Computed ionisation energy and minimum direct gap of selected sheets that contain tin

The following entries cover 6 sheets that contain tin. Their ionisation energy and minimum direct gap are calculated values, obtained with PBEsol in GPAW 26.7.0. The crystal structures had previously been relaxed with PBE+D3(BJ).

\begin{tabular}{lrrr}
\hline
crystal & form & ionisation energy (eV) & minimum direct gap (eV) \\
\hline
SnO & 2 layers & 4.59 & 2.120 \\
PtSnSe4 & single layer & 5.46 & 1.228 \\
BaSnF4 & single layer & 5.61 & 4.405 \\
PtSnS4 & single layer & 6.13 & 1.732 \\
TiSn2S6 & 2 layers & 6.37 & 0.870 \\
HfSnS4 & single layer & 6.54 & 0.945 \\
\hline
\end{tabular}

Of the crystals listed, HfSnS4 has the highest ionisation energy, at 6.54 eV, and SnO the lowest, at 4.59 eV. On the whole, the minimum direct gap is smaller where the ionisation energy is higher. One exception is BaSnF4: its ionisation energy of 5.61 eV is higher than the 4.59 eV of SnO, but its minimum direct gap, 4.405 eV, is larger than that of SnO, 2.120 eV.